**Results for crystals of space group P4/mmm that contain oxygen: mean nearest-neighbour distance, Poisson's ratio, Debye temperature and elastic constant C11**

Calculated mean nearest-neighbour distance, Poisson's ratio, Debye temperature and elastic constant C11 are given for 14 crystals of space group P4/mmm that contain oxygen. The calculations used SevenNet-l3i5 and were run in SevenNet 0.13.0.

| crystal | mean nearest-neighbour distance (Å) | Poisson's ratio | elastic Debye temperature (K) | C11 (GPa) |
|---|---|---|---|---|
| Ca2ZrTiO6 | 2.15 | 0.278 | 656 | 278.3 |
| LaScAl2O6 | 2.01 | 0.299 | 634 | 297.2 |
| SrHfAl2O6 | 1.99 | 0.246 | 628 | 311.6 |
| BaHfAl2O6 | 2.01 | 0.258 | 578 | 288.9 |
| Ca2ZrHfO6 | 2.23 | 0.277 | 554 | 270.6 |
| Ba2GaSbO6 | 2.17 | 0.215 | 485 | 252.4 |
| Ba2YNbO6 | 2.25 | 0.265 | 464 | 263.8 |
| CaSn2PbO6 | 2.21 | 0.273 | 460 | 271.5 |
| CaHf2PbO6 | 2.23 | 0.286 | 436 | 334.4 |
| KGdRu2O6 | 2.12 | 0.350 | 432 | 287.4 |
| Rb2Hf2O5 | 2.24 | 0.295 | 329 | 169.7 |
| NaAgO | 2.21 | 0.280 | 305 | 66.7 |
| YCd4AsO4 | 2.35 | 0.342 | 272 | 143.3 |
| CsLaBi2O7 | 2.26 | 0.306 | 248 | 149.6 |

A higher elastic constant C11 mostly goes with a smaller mean nearest-neighbour distance in this set. A counterexample is Ba2YNbO6 against NaAgO: its elastic constant C11 is higher (263.8 GPa against 66.7 GPa), but its mean nearest-neighbour distance of 2.25 Å is larger than the 2.21 Å of NaAgO. The same inconsistency appears for CaHf2PbO6 relative to Ca2ZrTiO6. CaHf2PbO6 has the higher elastic constant C11 (334.4 GPa vs. 278.3 GPa), whereas its mean nearest-neighbour distance is larger (2.23 Å vs. 2.15 Å). Of the crystals listed, CaHf2PbO6 has the highest elastic constant C11, at 334.4 GPa, and NaAgO the lowest, at 66.7 GPa.